# Table of crystals of space group P6/mmm with density, Fermi velocity, density of states near the Fermi level and volume per atom

The table lists the density, Fermi velocity, density of states near the Fermi level and volume per atom of 8 crystals of space group P6/mmm. All values were calculated with PBE+rVV10L in VASP 6.6.1.

```
crystal  density (g/cm³)  mean Fermi velocity (×10⁵ m/s)  DOS within 0.2 eV of the Fermi level (states/eV per atom)  volume per atom (Å³)
SrGa2               4.86                            5.20                                                       0.47                25.879
LuB2                9.78                            6.89                                                       0.29                11.121
TaB2               12.19                            8.64                                                       0.34                 9.200
NbB2                6.87                            8.15                                                       0.34                 9.232
LaGa2               6.48                            4.70                                                       0.54                23.790
YB2                 5.09                            6.09                                                       0.32                12.017
YGa2                6.07                            6.34                                                       0.42                20.835
Ti                  4.69                            2.17                                                       0.98                16.939
```

Crystals with a higher Fermi velocity mostly have a higher density as well. Compare YB2 with LaGa2. YB2 has a Fermi velocity of 6.09 ×10⁵ m/s, LaGa2 one of 4.70 ×10⁵ m/s. Still, YB2 has a lower density, with 5.09 g/cm³ against 6.48 g/cm³. 4 crystals in the table contain boron. Their mean density is 8.48 g/cm³. The mean for the others is 5.53 g/cm³.